# Single layers that contain selenium: ionisation energy and electron affinity

The values in the following table, the ionisation energy and electron affinity of 8 single layers that contain selenium, were obtained from HSEsol calculations in VASP 6.6.1. The calculations use crystal structures that had already been relaxed with another method, PBEsol.

| crystal | ionisation energy (eV) | electron affinity (eV) |
|---|---|---|
| Ti4SeS7 | 5.8 | 5.56 |
| Sb2Te2Se | 5.2 | 4.30 |
| As2Te2Se | 5.2 | 4.05 |
| ZrHfSnSe6 | 6.3 | 5.61 |
| SnPHSe3 | 5.8 | 3.76 |
| Sc2TeSe2 | 6.1 | 4.38 |
| HfSn3Se8 | 6.6 | 5.69 |
| Bi2Te2Se | 5.9 | 4.54 |

Crystals with a larger electron affinity tend to have a higher ionisation energy as well. Ti4SeS7 and Sc2TeSe2 provide a counterexample. The electron affinity of Ti4SeS7 is larger (5.56 eV against 4.38 eV), but the ionisation energy of Ti4SeS7 is lower (5.8 eV against 6.1 eV). If we separate the 3 crystals that contain tin from the rest, their mean ionisation energy is 6.2 eV, compared with 5.6 eV for the rest.